Table of ionisation energy and band gap for films with (100) faces

All 10 films with (100) faces in the table were calculated in SIESTA with PBE, and the ionisation energy and band gap given are the resulting values.

| crystal | crystal structure | film | ionisation energy (eV) | band gap (eV) |
|---|---|---|---|---|
| Sc5InN6(100) | C2/m | 9.6 Å | 3.181 | 0.620 |
| In3SbP2(100) | I-4m2 | 4.4 Å | 4.641 | 1.097 |
| Y2ScInN4(100) | I-4m2 | 4.8 Å | 3.212 | 1.131 |
| YAl3N4(100) | C2/m | 19.8 Å | 3.612 | 1.161 |
| GaIn4As5(100) | Imm2 | 4.3 Å | 5.095 | 1.641 |
| LiAg3Cl4(100) | C2/m | 12.8 Å | 6.127 | 1.936 |
| HfTiO4(100) | Pmma | 7.8 Å | 6.604 | 2.349 |
| MgSiO3(100) | C2/m | 10.4 Å | 6.508 | 2.941 |
| ScGaO3(100) | C2/m | 12.7 Å | 6.397 | 3.401 |
| ZrO2(100) | P4_2/mnm | 4.9 Å | 7.363 | 4.240 |

- The ionisation energy is highest for ZrO2(100) and lowest for Sc5InN6(100), at 7.363 eV and 3.181 eV respectively.
- A larger band gap tends to go with a higher ionisation energy, although not in every case.
- Comparing ScGaO3(100) and HfTiO4(100) shows an exception. The band gap is larger for ScGaO3(100) (3.401 eV) than for HfTiO4(100) (2.349 eV). The ionisation energy, however, is lower for ScGaO3(100) (6.397 eV) than for HfTiO4(100) (6.604 eV).
- Of the crystals in the table, 3 contain nitrogen. Their mean ionisation energy is 3.335 eV, while that of the others is 6.105 eV.